The table lists the maximum shift of a host atom, defect formation energy and outward shift of the neighbours of 19 point defects in crystals that contain titanium. All values were calculated with PET-OMat-S in UPET.

| crystal | crystal structure | defect | max. shift of a host atom (Å) | defect formation energy (eV) | mean outward shift of neighbours (Å) |
|---|---|---|---|---|---|
| La2TiBiO6 | R3 | La vacancy (site 2 of 2), cell of 29 atoms | 1.40 | 3.901 | 0.34 |
| Hf2TiCN2 | P3m1 | Hf vacancy (next to 6 N), cell of 23 atoms | 0.11 | 3.238 | 0.10 |
| Ti5Ni4P4 | I4/m | Ti vacancy (11-fold site), cell of 25 atoms | 0.04 | 3.212 | -0.01 |
| HfTi7Si8 | Pm | Ti vacancy (site 1 of 7), cell of 31 atoms | 0.12 | 3.120 | -0.07 |
| TiSi | Pnma | Ti vacancy, cell of 31 atoms | 0.12 | 3.030 | -0.09 |
| Ti6CN5 | C2/m | N vacancy (site 3 of 3), cell of 23 atoms | 0.07 | 2.741 | 0.06 |
| TiNbSi4 | Amm2 | Ti vacancy, cell of 29 atoms | 0.18 | 2.716 | -0.09 |
| TiTa2NbCo8 | P3m1 | Ta vacancy (next to 12 Co, 3 Nb and 1 Ti), cell of 35 atoms | 0.33 | 2.381 | -0.04 |
| TiTaAl2 | Pmmm | Ti vacancy, cell of 31 atoms | 0.06 | 1.908 | -0.03 |
| Ti4NbN5 | R-3m | N vacancy (site 1 of 3), cell of 39 atoms | 0.06 | 1.869 | 0.00 |
| Ti2SiGe | Pmmm | Si vacancy, cell of 31 atoms | 0.13 | 1.784 | -0.02 |
| ZrTi3Si8 | Amm2 | Si vacancy (next to 4 Si, 3 Ti and 1 Zr), cell of 35 atoms | 0.14 | 1.355 | -0.01 |
| HfTiCN | R3m | C vacancy (next to 6 Ti), cell of 31 atoms | 0.12 | 1.185 | 0.11 |
| Ti2AlCu | Cmmm | Ti-on-Al antisite, cell of 32 atoms | 0.04 | 1.147 | 0.01 |
| Hf3TiNbC5 | R3m | C vacancy (site 4 of 5), cell of 29 atoms | 0.10 | 1.028 | 0.09 |
| Ti4C3 | C2/m | C vacancy (5-fold site), +3% biaxial strain in the (10-10) plane, cell of 27 atoms | 0.28 | 0.874 | 0.02 |
| TiNbAl12W2 | Pmmm | W vacancy, cell of 31 atoms | 0.10 | 0.643 | -0.03 |
| TiAl3 | Cmmm | Al vacancy (next to 10 Al and 2 Ti), cell of 35 atoms | 0.16 | 0.469 | -0.04 |
| TiMoC2 | R-3m | C vacancy, cell of 27 atoms | 0.11 | -0.315 | 0.10 |

The maximum shift of a host atom and the outward shift of the neighbours show no clear relation in this table.

The defects are neutral. Their energies refer to atoms exchanged with the pure elements.